For 10 crystals of space group I-4 we calculated the electronic permittivity and formation energy with PBEsol in VASP, and the table collects those values.

```
crystal     electronic relative permittivity  formation energy (eV/atom)
Zn4BeSe5                                 7.1                       −0.69
Ba2SiGeN4                                6.3                       −0.92
ZrTiGe2O8                                5.8                       −2.52
AlAgSiS4                                 5.7                       −0.72
Al2GaInN4                                5.6                       −0.88
HfSi4GeN8                                5.5                       −1.01
BaSrHfTiO6                               5.4                       −3.36
Si5GeN8                                  4.9                       −1.00
Sr2WMoO8                                 3.7                       −2.68
TiSiO4                                   2.6                       −2.96
```

Now compare formation energy with electronic permittivity: crystals with a higher formation energy mostly have a higher electronic permittivity too. Not every crystal fits, though. AlAgSiS4 has a formation energy of −0.72 eV/atom against −0.92 eV/atom for Ba2SiGeN4, but its electronic permittivity, at 5.7, is lower than the 6.3 of Ba2SiGeN4. Another case of the same kind is Al2GaInN4 next to ZrTiGe2O8. Here Al2GaInN4 sits at −0.88 eV/atom in formation energy and ZrTiGe2O8 at −2.52 eV/atom, so Al2GaInN4 is the one whose formation energy is higher. Even so, Al2GaInN4 has an electronic permittivity of 5.6, which is lower than the 5.8 of ZrTiGe2O8. Take the 4 crystals that contain oxygen. Their mean electronic permittivity is 4.4. For the remaining crystals it's 5.8. The electronic permittivity spans from 2.6 for TiSiO4 up to 7.1 for Zn4BeSe5.